Results on band gap, density and mean nearest-neighbour distance for crystals of three elements

The table below lists the band gap, density and mean nearest-neighbour distance of 15 crystals of three elements, as calculated with r2SCAN+rVV10 in VASP 6.6.1. The mean atomic mass is included for reference. It is obtained from the formula and does not depend on the calculations.

| crystal | structure | band gap (eV) | density (g/cm³) | mean nearest-neighbour distance (Å) | mean atomic mass (u) |
|---|---|---|---|---|---|
| VPt2Te6 | C2/m | 0.0 | 8.63 | 2.700 | 134.08 |
| Hg3SeS2 | C2 | 1.3 | 8.29 | 2.418 | 124.14 |
| TaPbC2 | P3m1 | 0.0 | 10.22 | 2.049 | 103.04 |
| CdSnSe2 | P4mm | 0.0 | 5.92 | 2.747 | 97.27 |
| NaMo6Se8 | R-3 | 0.0 | 6.53 | 2.554 | 82.03 |
| HfTiSi2 | Cmmm | 0.0 | 7.39 | 2.632 | 70.63 |
| BaMg2As2 | P-3m1 | 1.4 | 4.17 | 2.825 | 67.16 |
| ZrHfS4 | P2/m | 1.2 | 4.89 | 2.542 | 66.33 |
| RbWO3 | cubic perovskite | 0.0 | 8.46 | 2.146 | 63.46 |
| YTaO4 | I-4m2 | 3.0 | 6.30 | 2.013 | 55.64 |
| GeSn3O6 | R3 | 2.9 | 5.45 | 2.029 | 52.48 |
| SrFeO2 | P4/mmm | 0.0 | 5.41 | 2.132 | 43.87 |
| ZrTiO4 | I-4m2 | 2.6 | 4.38 | 1.983 | 33.85 |
| Al5BN6 | P-62m | 2.8 | 2.71 | 1.685 | 19.15 |
| B2PN | Cmm2 | 1.0 | 2.15 | 1.558 | 16.65 |

The values of density are bounded by those of TaPbC2 and B2PN, at 10.22 g/cm³ and 2.15 g/cm³ respectively. A higher density is, for the most part, accompanied by a higher mean atomic mass. The comparison of RbWO3 with CdSnSe2 runs against this tendency. Although the density of RbWO3 is higher, at 8.46 g/cm³ compared with 5.92 g/cm³, its mean atomic mass of 63.46 u is lower than the 97.27 u of CdSnSe2. The lower density of CdSnSe2 relative to RbWO3, despite its heavier atoms, is explained by its volume per atom of 27.30 Å³, compared with 12.46 Å³ for RbWO3. The tendency is not followed by GeSn3O6 and BaMg2As2 either. For GeSn3O6 the density is 5.45 g/cm³ and for BaMg2As2 it is 4.17 g/cm³, so that GeSn3O6 has the higher density. Its mean atomic mass, however, is lower: 52.48 u for GeSn3O6 against 67.16 u for BaMg2As2. Since density is the mean atomic mass divided by the volume per atom, the larger volume per atom of BaMg2As2 (26.71 Å³, against 15.99 Å³ for GeSn3O6) more than offsets its heavier atoms and makes it the less dense crystal.